Listed here are 7 single layers with their minimum direct gap, energy above the bulk and mean nearest-neighbour distance. All values were calculated with r2SCAN+D3(BJ) in VASP 6.6.1.

| crystal | minimum direct gap (eV) | energy above the bulk (J/m²) | mean nearest-neighbour distance (Å) |
|---|---|---|---|
| NbSeSBr2 | 1.50 | 0.27 | 2.4600 |
| La2GeBr2 | 0.72 | 0.20 | 3.0771 |
| InSbSe3 | 1.50 | 0.32 | 2.7590 |
| GaSb3Te2Se4 | 0.67 | 0.32 | 2.7305 |
| WS3 | 1.29 | 0.35 | 2.1948 |
| Sc2Te2S | 0.37 | 0.34 | 2.7123 |
| PdPt3S8 | 1.59 | 0.37 | 2.3835 |

Crystals with a larger mean nearest-neighbour distance mostly have a lower energy above the bulk. This does not hold for InSbSe3 and NbSeSBr2. The mean nearest-neighbour distance of InSbSe3 is larger (2.7590 Å against 2.4600 Å), while its energy above the bulk is higher (0.32 J/m² against 0.27 J/m²).

Taking only the 4 crystals that contain sulfur, the mean energy above the bulk comes to 0.33 J/m². The remaining crystals give 0.28 J/m². Of all entries, PdPt3S8 has the highest energy above the bulk (0.37 J/m²) and La2GeBr2 the lowest (0.20 J/m²).